Density and mean nearest-neighbour distance of crystals that contain boron: calculated values

The table lists the density and mean nearest-neighbour distance of 10 crystals that contain boron, calculated with PET-OMAD-S in UPET 0.3.1. Unlike the other columns, the mean atomic mass is fixed by the formula alone.

| crystal | structure | density (g/cm³) | mean atomic mass (u) | mean nearest-neighbour distance (Å) |
|---|---|---|---|---|
| B3SbAsP | P3m1 | 5.05 | 43.3 | 2.042 |
| Mg2InB6 | P6/mmm | 4.18 | 25.4 | 2.040 |
| BP | WC type | 3.36 | 20.9 | 2.183 |
| LaAl2B | P6_222 | 4.65 | 50.9 | 2.420 |
| GaCu2BSe4 | I-4 | 5.74 | 65.4 | 2.199 |
| Ta2Nb2BC | P-3m1 | 11.22 | 95.1 | 2.214 |
| Mo2BAs | P-6m2 | 8.68 | 69.4 | 2.339 |
| Cr5B3 | I4/mcm | 6.80 | 36.6 | 2.073 |
| B4SbN3 | P3m1 | 4.92 | 25.9 | 1.672 |
| TaB | rock salt | 13.36 | 95.9 | 2.284 |

The mean nearest-neighbour distance and the mean atomic mass tend to rise together. Where the mean nearest-neighbour distance is larger, the mean atomic mass is mostly higher. LaAl2B departs from the tendency relative to Ta2Nb2BC: a larger mean nearest-neighbour distance (2.420 Å against 2.214 Å) with a lower mean atomic mass (50.9 u against 95.1 u). With a mean nearest-neighbour distance of 2.183 Å for BP and 2.199 Å for GaCu2BSe4, the two are almost equal in mean nearest-neighbour distance. Their mean atomic mass, at 20.9 u and 65.4 u, is not.